**The volume per atom and effective hole mass of crystals that contain aluminium**

The table below lists the volume per atom and effective hole mass of 11 crystals that contain aluminium, as calculated with rSCAN in VASP.

```
crystal            structure  volume per atom (Å³)  hole mass (mₑ)
AlGa2As3               I-4m2                 22.85             0.2
Al3InSb4                 R3m                 30.89             0.2
AlGaInP3                P3m1                 22.04             0.3
AlGa2P3                I-4m2                 20.30             0.3
AlGaCu2Se4               I-4                 21.70             0.3
AlP              zinc blende                 20.43             0.4
InAlN2                  P3m1                 12.90             0.5
YAlO3       cubic perovskite                  9.92             0.8
AlGaO3                   R3m                  9.62             0.9
Al3InO4                 Amm2                 13.93             1.0
ScAlO3                   R3c                  9.71             1.1
```

Crystals with a larger volume per atom tended to have a smaller effective hole mass. One exception was Al3InO4, whose volume per atom of 13.93 Å³ was larger than the 9.92 Å³ of YAlO3, while its effective hole mass, 1.0 mₑ, was larger than that of YAlO3, 0.8 mₑ. A mean volume per atom of 10.79 Å³ was found for the 4 crystals that contain oxygen, against 21.59 Å³ for the rest.